For 18 crystals of the CsCl type I calculated the lattice parameter a and density with PBE, running the calculations in VASP. The results are in the table that follows. Unlike the other columns, the mean atomic mass follows from the formula alone.

| crystal | a (Å) | density (g/cm³) | mean atomic mass (u) |
|---|---|---|---|
| RePb | 3.371 | 17.06 | 196.7 |
| TaTl | 3.437 | 15.77 | 192.7 |
| GaW | 3.131 | 13.71 | 126.8 |
| ZnAu | 3.191 | 13.45 | 131.2 |
| HgH | 3.075 | 11.51 | 100.8 |
| HgSb | 3.745 | 10.19 | 161.2 |
| TbMo | 3.504 | 9.84 | 127.4 |
| AgO | 2.885 | 8.56 | 61.9 |
| SmNb | 3.635 | 8.41 | 121.6 |
| NiGe | 2.977 | 8.25 | 65.7 |
| AlRh | 3.001 | 7.98 | 64.9 |
| CuTe | 3.439 | 7.81 | 95.6 |
| TiCo | 2.970 | 6.69 | 53.4 |
| ZnAs | 3.294 | 6.52 | 70.2 |
| AlFe | 2.874 | 5.79 | 41.4 |
| CsCr | 4.614 | 3.12 | 92.5 |
| KTi | 4.024 | 2.25 | 43.5 |
| KAl | 4.133 | 1.55 | 33.0 |

If I sort the crystals by mean atomic mass, the lattice parameters a show no clear pattern along the list. Of all the crystals here, CsCr has the largest lattice parameter a (4.614 Å), while AlFe has the smallest (2.874 Å).